## Comparing crystals that contain tungsten by longitudinal speed of sound, transverse speed of sound and shear modulus

For each of 19 crystals that contain tungsten, the table gives the longitudinal speed of sound, transverse speed of sound and shear modulus, computed with PET-OMat-S using the UPET 0.3.1 code.

```
crystal     structure  longitudinal speed of sound (km/s)  transverse speed of sound (km/s)  shear modulus (GPa)
HfNbWC3          P3m1                                6.62                             3.848                176.2
HfV2WN2          P4mm                                5.97                             3.231                119.6
WMo         CsCl type                                5.57                             3.032                133.7
Hf2TaWN2         P4mm                                4.56                             2.360                 81.4
WN          NiAs type                                5.89                             2.841                129.1
TiW5N6           C2/m                                5.49                             2.636                 94.0
Rb2WI6          Fm-3m                                1.77                             0.999                  4.7
TiVW2N2          C222                                5.37                             2.673                 82.3
Ta2W2Si7Ge       Imm2                                6.26                             3.844                141.7
Ti4CrWN6         C2/m                                7.46                             3.943                115.0
WMo7N8           C2/m                                7.94                             4.506                201.7
Ta5WC2N4           Cm                                6.19                             3.536                174.0
TaNb4W2Mo3       Amm2                                5.11                             2.415                 68.7
HfCrWC3          P3m1                                6.35                             3.690                161.5
MnWSeS           P3m1                                4.09                             2.216                 45.0
W3Si4Ge2           Cm                                6.10                             3.712                144.6
Co3Ni3W2         Amm2                                5.66                             2.999                115.0
HfTaW2Si4          Pm                                5.32                             2.890                 95.2
TiIr2WO8         Immm                                6.29                             3.183                 93.0
```

- WMo7N8 has the highest shear modulus in the table, 201.7 GPa, and Rb2WI6 the lowest shear modulus, 4.7 GPa.
- A higher shear modulus tends to go with a higher transverse speed of sound in this table.
- The comparison of Ta5WC2N4 with Ti4CrWN6 goes against the trend. With 174.0 GPa to 115.0 GPa, Ta5WC2N4 has the higher shear modulus, but with 3.536 km/s to 3.943 km/s, its transverse speed of sound is the lower of the two.
- A mean shear modulus of 170.6 GPa for the 3 crystals that contain carbon compares with 104.0 GPa for all the others.